The table below lists the formation energy, mean nearest-neighbour distance and density of 11 crystals of space group Pm that contain tin, as calculated with PBE in CP2K. No calculation enters the mean atomic mass, which is determined by the formula of each crystal.

```
crystal       formation energy (eV/atom)  mean atomic mass (u)  mean nearest-neighbour distance (Å)  density (g/cm³)
HfSi2SnO8                         -2.384                  40.1                                1.873              6.5
HfSiGe3SnN8                       -0.289                  46.8                                1.863              5.6
Ag2PdSn                           -0.140                 110.2                                2.877              9.8
Ge5Sn3                             0.072                  89.9                                2.613              5.2
HfSiGe3SnP8                        0.074                  56.5                                2.357              3.8
SiGe2Sn                            0.075                  73.0                                2.492              4.7
HfSiGe3SnAs8                       0.090                  81.6                                2.481              5.0
Si4GeSnP8                          0.101                  39.4                                2.296              3.0
Si5Ge5Sn2                          0.108                  61.7                                2.457              4.2
Ge2SnN4                            0.208                  45.7                                1.892              5.3
Si6GeSn2PbC6                       0.317                  47.4                                2.021              4.9
```

The mean nearest-neighbour distance ranges from 1.863 Å for HfSiGe3SnN8 to 2.877 Å for Ag2PdSn. The mean atomic mass and the mean nearest-neighbour distance tend to increase together: where the mean atomic mass is higher, the mean nearest-neighbour distance is mostly larger too. An exception is HfSiGe3SnN8 compared with Si4GeSnP8: its mean atomic mass is higher, 46.8 u against 39.4 u, yet its mean nearest-neighbour distance, 1.863 Å, is smaller than the 2.296 Å of Si4GeSnP8. A similar mean atomic mass does not imply a similar mean nearest-neighbour distance: HfSi2SnO8 and Si4GeSnP8, at 40.1 u and 39.4 u, have mean nearest-neighbour distance values of 1.873 Å and 2.296 Å. In the series HfSiGe3SnN8 1.863 Å, HfSiGe3SnP8 2.357 Å, HfSiGe3SnAs8 2.481 Å, in which one element is replaced by the next member of its group, the mean nearest-neighbour distance increases at every step.